**Crystals that contain mercury compared by Young's modulus and elastic constant C11**

This table gives Young's modulus and elastic constant C11 for 6 crystals that contain mercury. None of these values are measured. They come from revPBE calculations carried out in SIESTA 5.4.2.

```
crystal            Young's modulus (GPa)  C11 (GPa)
K4HgAs2 (R-3m)                      19.8       30.6
CsHg4As3 (P4/mmm)                   22.0       51.8
Li3Hg (Fm-3m)                       32.4       36.9
LaHg (CsCl type)                    46.7       64.8
HgS (rock salt)                     62.4      112.0
LiHg (CsCl type)                    66.5       60.5
```

The Young's modulus and the elastic constant C11 tend to go together in this table: a higher Young's modulus usually comes with a higher elastic constant C11. Compare Li3Hg with CsHg4As3. Although Li3Hg has the higher Young's modulus (32.4 GPa versus 22.0 GPa), its elastic constant C11 of 36.9 GPa is lower than the 51.8 GPa of CsHg4As3. Looking at the Young's modulus column, the largest value is 66.5 GPa for LiHg and the smallest is 19.8 GPa for K4HgAs2.